**Log entry: mean nearest-neighbour distance, ionisation energy and electron affinity of sheets that contain silicon**

This entry collects mean nearest-neighbour distance, ionisation energy and electron affinity of 11 sheets that contain silicon. We calculated everything with r2SCAN, using VASP 6.6.1.

```
crystal       mean nearest-neighbour distance (Å)  ionisation energy (eV)  electron affinity (eV)
Si5C3                                      1.8507                    4.97                     3.3
SiAs                                       2.3570                    5.74                     3.7
InSiTeS2                                   2.3201                    6.11                     4.3
InSiS3                                     2.2439                    6.59                     4.2
SiSn2S6                                    2.3931                    6.92                     5.2
Hg3SiPb2Cl18                               2.4751                    7.85                     6.2
ZnSiCl6                                    2.2519                    7.89                     3.5
Zn3Si2PbCl18                               2.3235                    7.96                     6.2
Cd3SiPb2Cl18                               2.4692                    8.05                     6.2
Zn3SiPb2Cl18                               2.3993                    8.07                     6.2
Mg3SiPb2Cl18                               2.4236                    8.29                     6.3
```

- There is a general tendency for a higher ionisation energy to come with a larger electron affinity.
- Not every pair follows it. For ZnSiCl6 the ionisation energy is 7.89 eV and for InSiTeS2 it is 6.11 eV, but the electron affinity of ZnSiCl6 (3.5 eV) is smaller than that of InSiTeS2 (4.3 eV).
- On average, the electron affinity is 6.2 eV for the 5 crystals that contain lead and 4.0 eV for the others.
- The electron affinity runs from 3.3 eV for Si5C3 up to 6.3 eV for Mg3SiPb2Cl18.